### Computed Debye temperature, elastic constant C13 and formation energy for crystals that contain nitrogen

The Debye temperature, elastic constant C13 and formation energy shown here for 17 crystals that contain nitrogen were not measured but calculated, with PET-OMAD-S as implemented in UPET 0.3.1. The mean atomic mass required no calculation of the crystal and was obtained from the formula alone.

```
crystal     structure  elastic Debye temperature (K)  mean atomic mass (u)  C13 (GPa)  formation energy (eV/atom)
ScAlN2          P-4m2                            618                 24.99     138.18                      -1.513
TiAlN2          P-4m2                            682                 25.72     159.82                      -1.354
Al6AsPN4         P3m1                            474                 26.98     109.55                      -0.868
YAlN2            R-3m                            625                 35.98      94.96                      -1.416
Sc2AlIn2N5        R3m                            651                 41.66      88.74                      -0.979
TaV5N6          P-62m                            774                 43.31     168.20                      -1.289
Y6ScAlN8         R-3m                            613                 44.84      96.04                      -1.753
ScGa3In2N6       P3m1                            467                 47.32      96.21                      -0.535
VMo3N4          P-6m2                            674                 49.35     232.19                      -0.770
NaSnN          P6_3mc                            363                 51.90       9.36                      -0.171
Zr2HfTiN4       P-6m2                            602                 58.10     124.70                      -1.879
Zr3Hf2TiN6       P3m1                            573                 63.55     186.32                      -1.949
ZrHfNb2N4       P-6m2                            563                 63.94     165.37                      -1.628
Zr4AlInN2       P-6m2                            448                 66.84      81.23                      -1.232
ZrHf2C2N         P3m1                            549                 81.04     141.96                      -1.373
TaVN             P3m1                            420                 81.97     183.26                      -0.984
TaWN             P3m1                            336                126.27     269.35                      -0.529
```

In most cases, a higher Debye temperature was accompanied by a lower mean atomic mass. An exception to this tendency was VMo3N4: its Debye temperature was higher than that of Al6AsPN4 (674 K against 474 K), yet its mean atomic mass was higher (49.35 u against 26.98 u).